The table lists the lattice parameter a, effective electron mass and density of 10 crystals of space group P3m1 that contain nitrogen, calculated with r2SCAN in VASP 6.6.1. Unlike the other columns, the mean atomic mass does not come from the calculations but from the formula.

```
crystal	a (Å)	mean atomic mass (u)	electron mass (mₑ)	density (g/cm³)
YInAsN	4.0519	73.2	0.2	5.3
LaAlInN3	3.3270	53.8	0.5	6.9
Al3In5N8	3.3697	47.9	0.1	5.8
Sc5In3N8	3.7375	42.6	0.2	5.1
LaScAlN3	3.2655	42.1	0.3	5.6
Sc3Ga5N8	3.3117	37.2	0.2	4.9
CaTiN2	3.1772	29.0	2.2	3.8
ScGaBN3	3.0979	27.9	0.3	4.4
Sc5Al3N8	3.6113	26.1	0.6	3.6
Al3GaB2N6	2.9579	21.4	0.4	3.9
```

The mean atomic mass follows the lattice parameter a in most cases: a larger lattice parameter a, a higher mean atomic mass. The trend does not hold for Sc5Al3N8 compared with LaScAlN3. With a lattice parameter a of 3.6113 Å against 3.2655 Å, Sc5Al3N8 still has the lower mean atomic mass, 26.1 u against 42.1 u.